## Table of crystals that contain tantalum: volume per atom, formation energy and density

This table covers 17 crystals that contain tantalum. For each, the volume per atom, formation energy and density were computed with MACE-MPA-0. MACE was used.

```
crystal       structure  volume per atom (Å³)  formation energy (eV/atom)  density (g/cm³)
Ta5NbSb2          P-4m2                18.551                      -0.130           13.887
TaSiGe             Fdd2                15.308                      -0.336           10.184
Ta3NbAs6P2           Cm                17.683                      -0.510            8.977
TaSN             P2_1/c                14.034                      -0.891            8.954
YTaO4             I-4m2                15.170                      -3.372            6.091
HfTaNbC3           I4mm                11.678                      -0.766           11.574
TaNbSe5            Imma                28.289                      -0.436            5.607
KLaTa2O6          Fm-3m                13.206                      -2.909            7.996
Ta4SnPbC4          P3m1                16.713                       0.149           10.907
Ta3SbS10           P4mm                38.669                      -0.309            3.022
TaNb6            I4/mmm                18.278                       0.000            9.583
ZrTaNb2W2          Pmma                18.761                       0.033           12.180
TiTa2VC4           P2/m                10.388                      -0.692           10.166
Ta4Nb2N3           C2/m                13.663                      -0.901           12.850
Zr2Hf2TaNbN6       Amm2                11.685                      -1.514           10.627
TaNbCS             Imm2                13.573                      -0.541            9.724
TaAlCuPt          F-43m                14.982                      -0.447           12.928
```

When the crystals are compared, a higher formation energy is usually matched by a larger volume per atom. TiTa2VC4 is an exception. Its formation energy is higher than that of YTaO4 (-0.692 eV/atom against -3.372 eV/atom). Yet its volume per atom, 10.388 Å³, is smaller than that of YTaO4, 15.170 Å³.